The elastic constant C33, lattice parameter c, bulk modulus and shear modulus of 7 crystals of space group P-4m2 were computed with revPBE. SIESTA 5.4.2 was used for all runs, and the table shows the results.

```
crystal  C33 (GPa)   c (Å)  bulk modulus (GPa)  shear modulus (GPa)
SiGe3        112.1  5.7682               62.59                51.33
InBP2        181.8  5.6369               86.48                53.88
Ge3C         154.6  5.3720               81.35                57.25
GaBP2        205.3  5.2334              100.28                77.77
Al2PN        152.0  4.9556              110.11                62.72
ScInN2       151.6  4.9525              121.89                43.64
InBN2        378.3  4.7237              191.77               104.19
```

As a tendency, the shear modulus is higher in crystals whose elastic constant C33 is higher. InBP2 and Al2PN go against this. InBP2 has a higher elastic constant C33 (181.8 GPa against 152.0 GPa), yet its shear modulus is lower (53.88 GPa against 62.72 GPa).